The following table covers 21 crystals of the NiAs type. The lattice parameter c and volume per atom given there were calculated in VASP with SCAN.

| crystal | c (Å) | volume per atom (Å³) |
|---|---|---|
| SiC | 4.7025 | 8.3 |
| AlN | 4.8294 | 8.4 |
| GaN | 5.0300 | 9.6 |
| NbC | 5.3659 | 11.4 |
| NiS | 5.1941 | 13.0 |
| RuSi | 5.8628 | 13.9 |
| NbS | 6.6681 | 15.7 |
| NbCu | 4.6564 | 16.0 |
| NiSn | 5.0199 | 16.8 |
| RhSn | 5.7006 | 18.9 |
| BeTe | 5.9692 | 19.1 |
| PdSn | 5.5160 | 19.9 |
| PtSb | 5.4224 | 20.3 |
| MgSe | 6.3867 | 20.4 |
| PdTe | 5.6568 | 21.2 |
| AuSn | 5.5322 | 22.3 |
| SbS | 7.9718 | 22.6 |
| CdSe | 6.6214 | 23.2 |
| LiI | 6.9764 | 26.9 |
| InBi | 7.6961 | 30.6 |
| PbTe | 7.9017 | 34.9 |

At 34.9 Å³, the volume per atom of PbTe is the largest in the table. That of SiC, at 8.3 Å³, is the smallest. There is a general tendency for the lattice parameter c to be larger where the volume per atom is larger. For AuSn and NbS the tendency is reversed. The volume per atom is 22.3 Å³ for AuSn and 15.7 Å³ for NbS, while the lattice parameter c is 5.5322 Å and 6.6681 Å, so that the lattice parameter c of AuSn is smaller despite its larger volume per atom. Likewise, PtSb has a larger volume per atom than RuSi, at 20.3 Å³ against 13.9 Å³, but a smaller lattice parameter c, at 5.4224 Å against 5.8628 Å.